Crystals of four elements: density of states near the Fermi level and Fermi velocity

We calculate the density of states near the Fermi level and Fermi velocity of 9 crystals of four elements with LDA, running Quantum ESPRESSO 7.5, and collect the results in this table. The calculations start from structures already relaxed with PBEsol. Unlike the other columns, the mean atomic mass follows from the formula rather than from the calculations. These results describe crystals that may or may not be made in practice, and some of them exist only on paper.

| crystal | mean atomic mass (u) | DOS within 0.2 eV of the Fermi level (states/eV per atom) | mean Fermi velocity (×10⁵ m/s) |
|---|---|---|---|
| FeNiAsBr (P3m1) | 67.3 | 1.209 | 1.8 |
| CoRuSiGe (P4mm) | 65.2 | 0.698 | 2.4 |
| FeCoNiPt (Pmmm) | 92.1 | 0.800 | 3.5 |
| CoCuAgSn (F-43m) | 87.3 | 0.714 | 4.6 |
| ZnCdTeSe (R3m) | 96.1 | 0.355 | 5.4 |
| ZnSnTeSe (R3m) | 97.7 | 0.262 | 6.6 |
| NiCuAuSn (F-43m) | 109.5 | 0.469 | 7.0 |
| NiCuPdSn (F-43m) | 86.8 | 0.490 | 7.2 |
| AlBAsN (Cm) | 31.7 | 0.209 | 9.0 |

The table's highest Fermi velocity belongs to AlBAsN (9.0 ×10⁵ m/s), its lowest to FeNiAsBr (1.8 ×10⁵ m/s). Crystals with a higher Fermi velocity mostly have a lower density of states near the Fermi level.

NiCuPdSn breaks the pattern relative to ZnCdTeSe. Its Fermi velocity is higher (7.2 ×10⁵ m/s against 5.4 ×10⁵ m/s), while its density of states near the Fermi level is higher (0.490 states/eV per atom against 0.355 states/eV per atom). For the 3 crystals that contain cobalt, the Fermi velocity averages 3.5 ×10⁵ m/s, compared with 6.2 ×10⁵ m/s for the rest.